The table below lists effective electron mass, formation energy and effective hole mass for 8 crystals of space group P3m1, calculated with PBEsol in GPAW 26.7.0.

| crystal | electron mass (mₑ) | formation energy (eV/atom) | hole mass (mₑ) |
|---|---|---|---|
| Ba3Te2Se | 0.5 | −1.7987 | 0.845 |
| Si9Ge2PbC12 | 0.5 | 0.0491 | 0.802 |
| Ge5PbC6 | 0.4 | 0.6323 | 0.460 |
| NaBiTeSe | 0.3 | −0.4007 | 0.137 |
| AlBAsN | 0.3 | −0.5848 | 0.315 |
| MgZn2CdTe4 | 0.1 | −0.4768 | 0.257 |
| Zn6TeSe4S | 0.1 | −0.6261 | 0.252 |
| ZnCd7Se8 | 0.1 | −0.5656 | 0.168 |

Across these crystals, the formation energy does not follow the effective electron mass in any obvious way.

The calculations do not establish that each of these crystals can be made. Some of them are, for now, only on paper.